For 17 crystals of space group C2/m that contain nickel, the Debye temperature, volume per atom and maximum zone-centre phonon frequency without LO shift were calculated with PET-OMat-S using UPET 0.3.1, and the results are given in the table.

```json
[
  {"crystal": "CoNi2B3", "elastic Debye temperature (K)": 667, "volume per atom (Å³)": 7.95, "max. phonon at Γ, no LO shift (cm⁻¹)": 754.31},
  {"crystal": "Li3Co2NiO6", "elastic Debye temperature (K)": 589, "volume per atom (Å³)": 8.36, "max. phonon at Γ, no LO shift (cm⁻¹)": 554.21},
  {"crystal": "CoNi5", "elastic Debye temperature (K)": 495, "volume per atom (Å³)": 10.77, "max. phonon at Γ, no LO shift (cm⁻¹)": 296.13},
  {"crystal": "CoNi2Ru", "elastic Debye temperature (K)": 469, "volume per atom (Å³)": 11.63, "max. phonon at Γ, no LO shift (cm⁻¹)": 263.19},
  {"crystal": "Ni7RuSi4", "elastic Debye temperature (K)": 460, "volume per atom (Å³)": 11.29, "max. phonon at Γ, no LO shift (cm⁻¹)": 417.63},
  {"crystal": "MnCoNi2", "elastic Debye temperature (K)": 435, "volume per atom (Å³)": 11.33, "max. phonon at Γ, no LO shift (cm⁻¹)": 276.01},
  {"crystal": "FeCo2Ni", "elastic Debye temperature (K)": 434, "volume per atom (Å³)": 11.06, "max. phonon at Γ, no LO shift (cm⁻¹)": 277.68},
  {"crystal": "Co2NiRuSi8", "elastic Debye temperature (K)": 429, "volume per atom (Å³)": 13.60, "max. phonon at Γ, no LO shift (cm⁻¹)": 363.99},
  {"crystal": "Co2NiS4", "elastic Debye temperature (K)": 417, "volume per atom (Å³)": 14.10, "max. phonon at Γ, no LO shift (cm⁻¹)": 374.25},
  {"crystal": "Ni3Cu4", "elastic Debye temperature (K)": 411, "volume per atom (Å³)": 11.26, "max. phonon at Γ, no LO shift (cm⁻¹)": 275.64},
  {"crystal": "Fe4Co2NiPt", "elastic Debye temperature (K)": 357, "volume per atom (Å³)": 11.99, "max. phonon at Γ, no LO shift (cm⁻¹)": 291.03},
  {"crystal": "Ni4Pt3", "elastic Debye temperature (K)": 325, "volume per atom (Å³)": 13.08, "max. phonon at Γ, no LO shift (cm⁻¹)": 248.63},
  {"crystal": "Ga2Ni3Sn2", "elastic Debye temperature (K)": 299, "volume per atom (Å³)": 16.61, "max. phonon at Γ, no LO shift (cm⁻¹)": 263.79},
  {"crystal": "ZnNiPt2", "elastic Debye temperature (K)": 293, "volume per atom (Å³)": 14.07, "max. phonon at Γ, no LO shift (cm⁻¹)": 233.55},
  {"crystal": "ZnGa4Ni", "elastic Debye temperature (K)": 250, "volume per atom (Å³)": 17.06, "max. phonon at Γ, no LO shift (cm⁻¹)": 234.77},
  {"crystal": "Ni3Sb4", "elastic Debye temperature (K)": 233, "volume per atom (Å³)": 18.89, "max. phonon at Γ, no LO shift (cm⁻¹)": 212.37},
  {"crystal": "In2NiAg", "elastic Debye temperature (K)": 224, "volume per atom (Å³)": 20.42, "max. phonon at Γ, no LO shift (cm⁻¹)": 206.31}
]
```

The maximum zone-centre phonon frequency without LO shift is highest for CoNi2B3 (754.31 cm⁻¹) and lowest for In2NiAg (206.31 cm⁻¹). In most cases, the Debye temperature is higher where the maximum zone-centre phonon frequency without LO shift is higher. One deviation is seen for Co2NiS4 compared with CoNi2Ru: the maximum zone-centre phonon frequency without LO shift is higher for Co2NiS4 (374.25 cm⁻¹) than for CoNi2Ru (263.19 cm⁻¹), whereas the Debye temperature of Co2NiS4 (417 K) is lower than that of CoNi2Ru (469 K).